For 7 point defects in crystals that contain lutetium, the table gives maximum atomic spin moment, gap between filled and empty levels and substitution energy as calculated with r2SCAN in the unnamed plane-wave code.

<table>
<tr><th>crystal</th><th>crystal structure</th><th>defect</th><th>max. spin moment of an atom (μB)</th><th>gap between filled and empty levels (eV)</th><th>substitution energy (eV)</th></tr>
<tr><td>LuAsO4</td><td>I4_1/amd</td><td>Ge-doped, cell of 48 atoms</td><td>0.161</td><td>0.029</td><td>1.544</td></tr>
<tr><td>Lu3GaO6</td><td>R-3</td><td>Pb-doped, cell of 40 atoms</td><td>0.160</td><td>0.357</td><td>4.758</td></tr>
<tr><td>SrLu2O4</td><td>Cmcm</td><td>In-doped, cell of 28 atoms</td><td>0.190</td><td>0.461</td><td>4.788</td></tr>
<tr><td>LaLuY2O6</td><td>P3m1</td><td>Mg-doped, cell of 40 atoms</td><td>0.185</td><td>0.000</td><td>5.156</td></tr>
<tr><td>Lu2TaNbO8</td><td>P2</td><td>N-doped, cell of 24 atoms</td><td>0.535</td><td>1.249</td><td>5.322</td></tr>
<tr><td>LuScAl2O6</td><td>P-3m1</td><td>N-doped, cell of 30 atoms</td><td>0.486</td><td>0.000</td><td>6.098</td></tr>
<tr><td>LuVO4</td><td>I4_1/amd</td><td>P-doped, cell of 36 atoms</td><td>0.362</td><td>0.698</td><td>7.122</td></tr>
</table>

A tendency is clear: where the substitution energy is higher, the maximum atomic spin moment is mostly larger too. Against the trend, the maximum atomic spin moment of P-doped LuVO4 (0.362 μB) is smaller than that of N-doped Lu2TaNbO8 (0.535 μB), even though the substitution energy of P-doped LuVO4 is higher, 7.122 eV against 5.322 eV. The maximum atomic spin moment is largest for N-doped Lu2TaNbO8 (0.535 μB) and smallest for Pb-doped Lu3GaO6 (0.160 μB).

Here every defect is neutral, and atoms are taken from or added to the pure elements.